Calculated formation energy and band gap for crystals that contain calcium

Below you'll find the formation energy and band gap of 10 crystals that contain calcium. Everything was calculated in VASP 6.6.1 at the PBEsol level. The mean atomic mass follows directly from the chemical formula, so no calculation was needed for it.

\begin{tabular}{lrrr}
\hline
crystal & formation energy (eV/atom) & mean atomic mass (u) & band gap (eV) \\
\hline
CaMnO3 (Pnma) & -2.404 & 28.60 & 0.483 \\
Ca2ZrHfS6 (Pmc2\_1) & -1.810 & 54.22 & 0.444 \\
Ca3Zr2HfN6 (C2/m) & -1.717 & 47.10 & 0.371 \\
Sr3Ca3Zn2Au2 (Amm2) & -0.389 & 90.78 & 0.000 \\
Ca2TiNbO6 (Pmm2) & -3.062 & 31.69 & 0.000 \\
CaLa3In4 (I4mm) & -0.539 & 114.51 & 0.000 \\
CaFeO3 (cubic perovskite) & -2.079 & 28.78 & 0.000 \\
CaHfCd2Sn4 (P4/mmm) & -0.283 & 114.78 & 0.000 \\
Ca2TiVO6 (P4/mmm) & -3.023 & 27.50 & 0.000 \\
CaPt5 (P6/mmm) & -0.501 & 169.25 & 0.000 \\
\hline
\end{tabular}

There's a general trend here: the higher the mean atomic mass, the higher the formation energy, more or less. One exception is Ca2TiNbO6 against CaMnO3: Ca2TiNbO6 has the higher mean atomic mass (31.69 u versus 28.60 u), but its formation energy is lower, -3.062 eV/atom versus -2.404 eV/atom. The highest formation energy in the table belongs to CaHfCd2Sn4, at -0.283 eV/atom, and the lowest to Ca2TiNbO6, at -3.062 eV/atom. The 4 crystals that contain oxygen have a mean formation energy of -2.642 eV/atom, the rest -0.873 eV/atom.